This table gives maximum shift of a host atom and outward shift of the neighbours for 17 point defects in crystals that contain phosphorus. None of these values are measured. They come from PBE calculations carried out in VASP 6.6.1.

| crystal | crystal structure | defect | max. shift of a host atom (Å) | mean outward shift of neighbours (Å) |
|---|---|---|---|---|
| AlIn3As2P2 | R3m | In-on-As antisite (next to 1 Al and 3 In), cell of 32 atoms | 0.274 | 0.123 |
| In4PN3 | P-43m | N vacancy, cell of 31 atoms | 0.320 | 0.057 |
| OsP2 | Pnnm | Os-on-P antisite, cell of 24 atoms | 0.156 | 0.074 |
| In4AsP3 | R3m | In-on-P antisite (site 1 of 3), cell of 32 atoms | 0.242 | 0.176 |
| AlIn3SbP3 | Amm2 | Al vacancy, cell of 31 atoms | 0.399 | -0.273 |
| Al3As2P | P3m1 | Al vacancy (site 1 of 6), cell of 35 atoms | 0.238 | -0.014 |
| TaNb6P7 | P-6m2 | P vacancy (site 4 of 4), cell of 41 atoms | 0.045 | -0.006 |
| Ni2P | P-62m | Ni vacancy (4-fold site), cell of 26 atoms | 0.153 | -0.076 |
| GaInP2 | P3m1 | P-on-Ga antisite (site 1 of 3), cell of 36 atoms | 0.138 | 0.026 |
| AlP | zinc blende | P-on-Al antisite, cell of 54 atoms | 0.034 | 0.034 |
| Al3Ga3P5N | Cm | P-on-Ga antisite (next to 2 N and 2 P), cell of 36 atoms | 0.435 | 0.162 |
| Ga6SbAs2P3 | P3m1 | Ga vacancy (next to 1 As and 3 P), cell of 35 atoms | 0.346 | -0.145 |
| TaNbP2 | Imm2 | Nb-on-Ta antisite, −2% biaxial strain in the (001) plane, cell of 36 atoms | 0.005 | -0.001 |
| In3AsPN | P3m1 | N-on-P antisite (site 2 of 2), cell of 36 atoms | 0.328 | -0.298 |
| KYPt2P2 | Pmm2 | P vacancy (site 1 of 2), cell of 23 atoms | 0.571 | 0.357 |
| In6Sb2AsP3 | P3m1 | Sb-on-In antisite (site 6 of 6), cell of 36 atoms | 0.166 | 0.113 |
| Al2SbP | R3m | Sb-on-Al antisite (next to 3 P and 1 Sb), cell of 28 atoms | 0.339 | 0.257 |

The outward shift of the neighbours and the maximum shift of a host atom do not appear to be related in any clear way for these crystals. The mean maximum shift of a host atom is 0.361 Å for the 3 crystals that contain nitrogen and 0.222 Å for all others.